# Volume per atom and formation energy for a set of crystals of space group I4/mmm

This table gives the volume per atom and formation energy of 16 crystals of space group I4/mmm. The figures were calculated, using PBE within VASP. The mean atomic mass in the table is not a calculated result. It follows directly from the chemical formula.

```
crystal     volume per atom (Å³)  formation energy (eV/atom)  mean atomic mass (u)
DyAl8Co4                   14.28                      -0.513                  47.2
V6Al16Rh7                  14.96                      -0.562                  50.3
Zr2NbMo2C5                 11.57                      -0.420                  52.7
AlGaFe4Co6                 11.63                      -0.189                  56.1
CaFe2As2                   16.54                      -0.535                  60.3
TbCoNiP3                   14.39                      -0.826                  61.6
Zr3Hf2S10                  20.29                      -1.250                  63.4
Al10CuPt4                  17.25                      -0.752                  74.2
Co4W4Si7                   12.50                      -0.358                  77.8
Rb5Sr2As3                  40.31                      -0.541                  82.7
BaYAs                      29.19                      -0.658                 100.4
AlCu2Pt2                   13.75                      -0.533                 108.8
CoAgAu2                    16.46                       0.207                 140.2
ScAu2                      18.71                      -0.827                 146.3
Hf2Cd                      21.93                      -0.086                 156.5
Bi4P                       28.53                       0.248                 173.4
```

Sorting the crystals by formation energy does not bring any clear order to the mean atomic mass. Of the crystals listed, Bi4P has the highest formation energy (0.248 eV/atom) and Zr3Hf2S10 the lowest (-1.250 eV/atom). Densities from PBE are usually slightly too low, because the volumes it gives are slightly larger than measured. Whether all of these crystals can be made is not something these calculations reveal, and some exist only on paper.